For 12 crystals that contain barium, the minimum optical phonon frequency, minimum direct gap, density and formation energy were calculated with PBEsol using VASP 6.6.1, and the results are gathered in the following table.

```
crystal               min. optical phonon at Γ (cm⁻¹)  minimum direct gap (eV)  density (g/cm³)  formation energy (eV/atom)
Ba2LaNbO6 (Fm-3m)                                −155                    3.097              6.2                     −3.0940
BaMg2AsP (P3m1)                                    95                    1.684              3.8                     −0.9529
BaICl (half-Heusler)                               88                    4.386              4.2                     −2.2176
BaMgHfTiO6 (F-43m)                               −245                    1.519              6.3                     −2.9920
Ba2TaAsO6 (Fm-3m)                                −132                    2.192              7.4                     −2.6047
BaHfP2O8 (P-3m1)                                  −50                    4.553              4.7                     −2.9812
BaS2 (Immm)                                        96                    1.264              3.8                     −1.4593
Ba3SeO2 (I4/mmm)                                 −125                    1.675              5.4                     −2.1526
BaCa2AsP (P4mm)                                    37                    1.812              3.0                     −1.0017
BaHfAl2O6 (P4/mmm)                               −223                    2.462              7.4                     −2.9803
Ba2TaBiO6 (C2/m)                                   63                    2.436              8.1                     −2.6271
Ba3SeS2 (P-6m2)                                    53                    2.135              4.7                     −2.0712
```

The highest density in the table is found for Ba2TaBiO6, namely 8.1 g/cm³, and the lowest for BaCa2AsP, namely 3.0 g/cm³. The formation energy and the density tend to run in opposite directions here: a higher formation energy usually goes together with a lower density. An exception can be seen in Ba2TaBiO6 compared with Ba2LaNbO6, since Ba2TaBiO6 has a higher formation energy (−2.6271 eV/atom as opposed to −3.0940 eV/atom) but a higher density (8.1 g/cm³ as opposed to 6.2 g/cm³). BaHfP2O8 and BaHfAl2O6 have nearly the same formation energy, −2.9812 eV/atom and −2.9803 eV/atom, yet their values of density differ clearly, at 4.7 g/cm³ and 7.4 g/cm³.

Negative values in the phonon table should be read as imaginary frequencies. Wherever they occur, the structure cannot be regarded as stable in this form.